Formation energy, minimum direct gap and lattice parameter a of crystals of space group R3m that contain tellurium

For 10 crystals of space group R3m that contain tellurium, the formation energy, minimum direct gap and lattice parameter a were calculated with optB88-vdW in CP2K. The results are listed in the table below.

```
crystal     formation energy (eV/atom)  minimum direct gap (eV)  a (Å)
GeSnSb2Te5                     -0.1459                      0.3  4.360
GeBiSbTe4                      -0.1596                      0.3  4.391
GeSnBi2Te5                     -0.2122                      0.4  4.414
BiSbTe2Se                      -0.2386                      0.2  4.353
BiSbTeSe2                      -0.2442                      0.4  4.284
GeSnTeSe                       -0.3000                      0.6  4.291
NaGaTe2                        -0.3631                      0.3  5.139
WTeS                           -0.4705                      1.4  3.399
ZnCdTeSe                       -0.5513                      0.5  4.401
MoTeS                          -0.5804                      1.3  3.422
```

The minimum direct gap ranges from 0.2 eV for BiSbTe2Se to 1.4 eV for WTeS. In most of the table, where the formation energy is higher, the minimum direct gap is smaller.

The tendency does not hold for GeSnBi2Te5 and NaGaTe2. The formation energy of GeSnBi2Te5, -0.2122 eV/atom, is higher than that of NaGaTe2, -0.3631 eV/atom, but its minimum direct gap, 0.4 eV, is larger than the 0.3 eV of NaGaTe2. Averaged over the 4 crystals that contain antimony, the minimum direct gap is 0.3 eV, compared with 0.8 eV for the rest.